Here are 16 crystals of space group P3m1 that contain carbon. We calculated their densities of states near the Fermi level with PBE, using VASP. The mean atomic mass is here for reference. It's fixed by the formula, not computed.

```
crystal	DOS within 0.2 eV of the Fermi level (states/eV per atom)	mean atomic mass (u)
Si3Ge2Sn2C3	0.111	50.3
Ge4SnC	0.174	70.2
CaAl2GeC	0.200	35.7
GeSn4C3	0.242	72.9
GePb4C3	0.292	117.2
TaWCN	0.299	97.7
TaWC	0.337	125.6
Nb2Si3C5	0.381	33.0
HfSi2Ge2C	0.408	65.3
Hf2WCN2	0.521	96.8
TaSi2SnC2	0.541	63.3
Ti3WCN3	0.654	47.7
Ru2Mo2P3C	0.669	62.4
TiTaCN	0.763	63.7
TiV3SnC3	0.824	44.4
Ti4MoAs4C	0.849	59.9
```

For the density of states near the Fermi level, the two ends are Ti4MoAs4C at 0.849 states/eV per atom and Si3Ge2Sn2C3 at 0.111 states/eV per atom. In this set of crystals, the density of states near the Fermi level and the mean atomic mass don't show a clear connection. Mean density of states near the Fermi level: 0.772 states/eV per atom for the 4 crystals that contain titanium, 0.348 states/eV per atom for the others.

We cannot tell from these calculations whether each crystal can actually be made. Some exist only on paper.